### Calculated values of distance to the site's neighbours and change in volume per atom for point defects in crystals that contain iridium

For 11 point defects in crystals that contain iridium, the distance to the site's neighbours and change in volume per atom were calculated with PET-OMat-S using UPET. The results are tabulated below.

\begin{tabular}{lrrrr}
\hline
crystal & crystal structure & defect & mean distance to neighbours (Å) & change in volume (\%) \\
\hline
Ti3IrSi4 & Pm & Fe-doped, cell of 32 atoms & 2.461 & -0.9 \\
SrIr2 & cubic Laves & Ru-doped, cell of 24 atoms & 2.735 & 1.0 \\
CaIrO3 & Cmcm & Ta-doped, cell of 30 atoms & 2.014 & 1.0 \\
Co5Ir3 & Fmm2 & 8.33\% Au, −3.6\% biaxial strain in the (100) plane & 2.594 & 1.1 \\
Zr2PtIr3Si4 & P-4m2 & Hf-doped, cell of 30 atoms & 3.126 & -0.2 \\
LiGa2Ir & I4/mmm & 25\% Pd, +1.5\% biaxial strain in the (001) plane & 2.844 & 0.9 \\
PdIr2 & I4/mmm & 20\% In, −0.8\% biaxial strain in the (001) plane & 2.807 & 2.1 \\
Al2CoIr & P4/mmm & 6.25\% Ga & 2.724 & 0.2 \\
PtIrSi2 & Pmn2\_1 & 25\% Ru & 2.652 & -0.5 \\
NiIrSi2 & Pmn2\_1 & 12.5\% Pt & 2.658 & 1.2 \\
LiIr3 & Imm2 & 6.67\% Pd & 2.701 & 0.2 \\
\hline
\end{tabular}

In this set, the distance to the site's neighbours did not follow the change in volume per atom in any clear way. PdIr2 with 20% In had the largest change in volume per atom, at 2.1 %, and Fe-doped Ti3IrSi4 the smallest, at −0.9 %. For the 4 entries that contain silicon, the mean change in volume per atom came to −0.1 %. For the others it came to 0.9 %.